Crystals of two elements: minimum direct gaps

Below are calculated minimum direct gaps for 16 crystals of two elements. The values come from RPBE calculations run in VASP 6.6.1. Geometries were taken from a prior relaxation with PBE. The column for mean atomic mass is derived from the formula alone.

| crystal | minimum direct gap (eV) | mean atomic mass (u) |
|---|---|---|
| Al2O3 (C2/m) | 4.746 | 20.4 |
| HfO2 (P4_2/nmc) | 4.736 | 70.2 |
| Si3N4 (P6_3/m) | 4.522 | 20.0 |
| SrS (rock salt) | 3.098 | 59.8 |
| AgCl (rock salt) | 3.065 | 71.7 |
| Ta2O5 (Pmmn) | 3.060 | 63.1 |
| SiC (R3m) | 2.827 | 20.0 |
| ZnS (wurtzite) | 2.260 | 48.7 |
| ZnS (P6_3mc) | 2.208 | 48.7 |
| ZnS (zinc blende) | 2.195 | 48.7 |
| Al4C3 (R-3m) | 2.000 | 20.6 |
| Li3Bi (P6_3/mmc) | 0.831 | 57.4 |
| GeTe (R3m) | 0.730 | 100.1 |
| SnC (P6_3mc) | 0.706 | 65.4 |
| Si3Ge5 (P3m1) | 0.382 | 55.9 |
| Si3Ge (P2_1/m) | 0.366 | 39.2 |

In the table, Si3Ge has the smallest minimum direct gap, 0.366 eV, and Al2O3 the largest, 4.746 eV. There is no clear relation between mean atomic mass and minimum direct gap in this table. With almost equal mean atomic masses, 20.4 u and 20.6 u, Al2O3 and Al4C3 still differ clearly in minimum direct gap: 4.746 eV against 2.000 eV.